None of the values below were measured. The density, degree of spin polarisation near the Fermi level and volume per atom of these 11 crystals of space group Fm-3m were calculated with PBEsol in GPAW.

| crystal | density (g/cm³) | degree of spin polarisation (%) | volume per atom (Å³) |
|---|---|---|---|
| MnFePt6 | 18.4 | 2.25 | 14.49 |
| FeAu7 | 17.7 | 67.92 | 16.83 |
| CoW3 | 17.5 | 11.40 | 14.52 |
| Ru3Si | 10.4 | 7.77 | 13.24 |
| HfRuSn2O6 | 7.9 | 66.87 | 12.81 |
| AlCo3 | 7.7 | 63.56 | 11.05 |
| Ba2ZrRuO6 | 6.9 | 88.35 | 13.49 |
| VInTl2F6 | 6.5 | 100.00 | 17.60 |
| Ba2NiMoSe6 | 6.3 | 18.72 | 23.84 |
| Rb3CeF6 | 3.6 | 96.79 | 23.41 |
| Rb2KVF6 | 3.6 | 100.00 | 17.31 |

As a rule, the density falls as the degree of spin polarisation near the Fermi level rises in this table. FeAu7 and Ba2NiMoSe6 go against this tendency. FeAu7 has the higher degree of spin polarisation near the Fermi level (67.92 % against 18.72 %), yet its density is higher than that of Ba2NiMoSe6: 17.7 g/cm³ compared with 6.3 g/cm³. Although FeAu7 and HfRuSn2O6 share nearly the same degree of spin polarisation near the Fermi level (67.92 % and 66.87 %), they differ clearly in density, with 17.7 g/cm³ and 7.9 g/cm³.